# Crystals that contain selenium: net spin moment per atom and density of states near the Fermi level

For 10 crystals that contain selenium, the table gives net spin moment per atom and density of states near the Fermi level. Everything in it was computed with r2SCAN in VASP 6.6.1. Structural relaxation was done separately, with PBE, before any of these values were calculated.

```
crystal        structure  net moment per atom (μB)  DOS within 0.2 eV of the Fermi level (states/eV per atom)
KFeSeS                Cc                      0.75                                                        0.3
CrSe           NiAs type                      2.00                                                        0.3
SrFeSe2N          P4/mmm                      0.19                                                        0.4
MnSnSe3               R3                      0.77                                                        0.4
CdNiSe2              R3m                      0.40                                                        0.5
MnCrSe2             Imm2                      2.11                                                        0.5
Fe2SeI2O            P4mm                      0.88                                                        0.6
CrSe         zinc blende                      2.00                                                        0.6
MnGeSe3              R3c                      0.00                                                        0.6
BaSrCrBiSe6        F-43m                      0.30                                                        0.8
```

The net spin moment per atom and the density of states near the Fermi level don't appear to be related in any obvious way here.